## Crystals that contain carbon: formation energy and volume per atom

The table lists the formation energy and volume per atom of 12 crystals that contain carbon, all calculated with MACE-MPA-0 in MACE 0.3.16.

<table>
<tr><th>crystal</th><th>formation energy (eV/atom)</th><th>volume per atom (Å³)</th></tr>
<tr><td>SnC (rock salt)</td><td>1.21</td><td>13.42</td></tr>
<tr><td>Ge2SnC3 (Imm2)</td><td>0.51</td><td>13.33</td></tr>
<tr><td>HfSiSnC (P3m1)</td><td>0.33</td><td>18.13</td></tr>
<tr><td>Si5C3 (P3m1)</td><td>0.07</td><td>12.20</td></tr>
<tr><td>Nb4WC5 (R-3m)</td><td>−0.40</td><td>11.21</td></tr>
<tr><td>Ta2Nb4C3N3 (Pc)</td><td>−0.62</td><td>11.34</td></tr>
<tr><td>ZrNbC2 (R-3m)</td><td>−0.75</td><td>12.19</td></tr>
<tr><td>Nb5CN4 (R-3m)</td><td>−0.85</td><td>11.14</td></tr>
<tr><td>Ta2Nb2CN3 (P3m1)</td><td>−0.92</td><td>10.97</td></tr>
<tr><td>GeC2O6 (C222)</td><td>−1.07</td><td>10.77</td></tr>
<tr><td>TiNbCN (R3m)</td><td>−1.08</td><td>10.44</td></tr>
<tr><td>SiC2O6 (C222)</td><td>−1.50</td><td>10.17</td></tr>
</table>

At 18.13 Å³, the volume per atom of HfSiSnC is the largest in the table. At the other end stands SiC2O6, whose volume per atom of 10.17 Å³ is the smallest. The formation energy and the volume per atom largely go together: a higher formation energy usually comes with a larger volume per atom. Not every pair fits, however. Compared with ZrNbC2, Nb4WC5 has the higher formation energy, −0.40 eV/atom against −0.75 eV/atom, and still its volume per atom of 11.21 Å³ is smaller than the 12.19 Å³ of ZrNbC2. A mean volume per atom of 14.96 Å³ belongs to the 3 crystals that contain tin, and one of 11.16 Å³ to all the others.